## Calculation of ionisation energy and surface energy for films that contain cadmium

The ionisation energy and surface energy of 7 films that contain cadmium were obtained from PBEsol calculations performed with VASP and are collected in the table.

```
crystal	crystal structure	film	ionisation energy (eV)	surface energy (J/m²)
Cd3Se2S(11-20)	P-3m1	7.9 Å	5.3	0.54
CdZnS2(11-20)	P3m1	7.9 Å	6.1	0.36
CrCdTeS(11-20)	P3m1	7.6 Å	4.6	0.35
Zn2CdHgS4(010)	Cm	9.9 Å	5.9	0.30
CdPb3Te4(11-20)	R-3m	9.0 Å	4.8	0.28
CdHg4Te5(100)	I-4m2	9.2 Å	5.0	0.20
CdHgTeS(11-20)	P3m1	6.5 Å	5.5	0.20
```

For the crystals listed, the surface energy does not follow the ionisation energy in any evident way.